Crystals of space group P4/mmm: formation energy, maximum atomic spin moment, density of states near the Fermi level and volume per atom

This table holds formation energy, maximum atomic spin moment, density of states near the Fermi level and volume per atom of 13 crystals of space group P4/mmm. None of it is measured. I calculated everything with PBEsol in the unnamed code.

<table>
<tr><th>crystal</th><th>formation energy (eV/atom)</th><th>max. spin moment of an atom (μB)</th><th>DOS within 0.2 eV of the Fermi level (states/eV per atom)</th><th>volume per atom (Å³)</th></tr>
<tr><td>Sr2VMnO6</td><td>-2.634</td><td>2.42</td><td>0.22</td><td>10.975</td></tr>
<tr><td>Ni8CN</td><td>0.114</td><td>0.64</td><td>1.51</td><td>9.959</td></tr>
<tr><td>Mn6AlAuC2</td><td>-0.125</td><td>2.61</td><td>0.67</td><td>11.111</td></tr>
<tr><td>La2NiSiO6</td><td>-2.730</td><td>0.38</td><td>0.16</td><td>10.756</td></tr>
<tr><td>PrBi2BrO4</td><td>-2.003</td><td>1.76</td><td>1.05</td><td>17.437</td></tr>
<tr><td>Ni8PC</td><td>0.332</td><td>0.70</td><td>1.38</td><td>11.584</td></tr>
<tr><td>HfRuPb2O6</td><td>-1.741</td><td>0.64</td><td>0.39</td><td>13.050</td></tr>
<tr><td>TiCo6AgC2</td><td>-0.089</td><td>0.87</td><td>0.76</td><td>10.370</td></tr>
<tr><td>Gd4BiSbN4</td><td>-0.928</td><td>6.72</td><td>0.59</td><td>20.516</td></tr>
<tr><td>Ga3Co2Ir</td><td>-0.350</td><td>0.33</td><td>0.42</td><td>12.257</td></tr>
<tr><td>Ni8AsC</td><td>0.604</td><td>0.71</td><td>1.42</td><td>12.446</td></tr>
<tr><td>CoHgPb2O4</td><td>-0.791</td><td>1.21</td><td>0.53</td><td>16.181</td></tr>
<tr><td>Fe4CoPd5</td><td>-0.003</td><td>2.91</td><td>0.77</td><td>13.096</td></tr>
</table>

The density of states near the Fermi level ranges from 0.16 states/eV per atom for La2NiSiO6 to 1.51 states/eV per atom for Ni8CN. Crystals with a higher formation energy mostly have a higher density of states near the Fermi level too. One exception: Ga3Co2Ir has a higher formation energy than PrBi2BrO4, -0.350 eV/atom against -2.003 eV/atom, but its density of states near the Fermi level is lower, 0.42 states/eV per atom against 1.05 states/eV per atom. Averaged over the 5 crystals that contain carbon, the density of states near the Fermi level is 1.15 states/eV per atom. For the others it is 0.52 states/eV per atom.